## Table of substitution energy, change in volume per atom and distance to the site's neighbours for point defects in crystals that contain aluminium

Using VASP with PBEsol, the substitution energy, change in volume per atom and distance to the site's neighbours were calculated for 17 point defects in crystals that contain aluminium. The table shows the results.

```
crystal    crystal structure                                                               defect  substitution energy (eV)  change in volume (%)  mean distance to neighbours (Å)
Al2GaCo2                P3m1                                           Cu-doped, cell of 30 atoms                       1.5                  −0.4                            2.397
Hf8Al3Ge                P422                                           Ga-doped, cell of 24 atoms                      −0.5                  −0.4                            2.786
Al9CuAg2              P4/mmm                                           Zn-doped, cell of 48 atoms                       0.0                  −0.3                            2.823
Al2CoPt               P4/mmm                                           Mn-doped, cell of 32 atoms                       0.6                   0.0                            2.479
Zr4AlPb                P-6m2                                           Sc-doped, cell of 36 atoms                      −0.2                   0.0                            3.094
Cr2AlB2                 Cmmm    Ga-doped, +1% biaxial strain in the (100) plane, cell of 25 atoms                       0.7                   0.0                            2.303
GaAlP2                  P3m1                                           Si-doped, cell of 36 atoms                       2.4                   0.6                            2.393
SrLaAlO4                I4mm                                            N-doped, cell of 35 atoms                       5.6                   0.6                            2.011
TiAlCoAg                P4mm  Zr-doped, −3.6% biaxial strain in the (001) plane, cell of 32 atoms                       0.2                   0.8                            2.813
AlN                rock salt                                           Ga-doped, cell of 32 atoms                       2.7                   0.9                            2.062
Al3P2N                  C222                                            C-doped, cell of 24 atoms                       2.9                   0.9                            1.973
NbAl10W                 P312                                           Cd-doped, cell of 48 atoms                       1.4                   1.0                            2.866
Ti4AlGa3                Pmmm                                           Sn-doped, cell of 32 atoms                       0.5                   1.4                            2.846
Sc2AlInN4               Pmm2                                           Cd-doped, cell of 32 atoms                       3.9                   2.5                            2.372
LiAlO2              P4_12_12                                           Mg-doped, cell of 32 atoms                       1.8                   3.0                            2.009
AlGa5PN5                  R3                                           Sn-doped, cell of 24 atoms                       2.7                   3.2                            2.225
Ti4AlGaC2              P-6m2                                           Si-doped, cell of 32 atoms                       3.5                   3.4                            2.304
```

In most cases, a crystal with a larger distance to the site's neighbours has a lower substitution energy. Against this tendency, Cd-doped Sc2AlInN4 has a larger distance to the site's neighbours than Mg-doped LiAlO2 (2.372 Å against 2.009 Å) and still a higher substitution energy (3.9 eV against 1.8 eV).

A second exception involves Cd-doped NbAl10W and Ga-doped Hf8Al3Ge. Cd-doped NbAl10W has the larger distance to the site's neighbours (2.866 Å against 2.786 Å), yet its substitution energy of 1.4 eV is higher than the −0.5 eV found for Ga-doped Hf8Al3Ge. Of all the crystals listed, N-doped SrLaAlO4 has the highest substitution energy (5.6 eV) and Ga-doped Hf8Al3Ge the lowest (−0.5 eV). For the defect energies, atoms are taken from or given to the pure elements, and the defects carry no charge.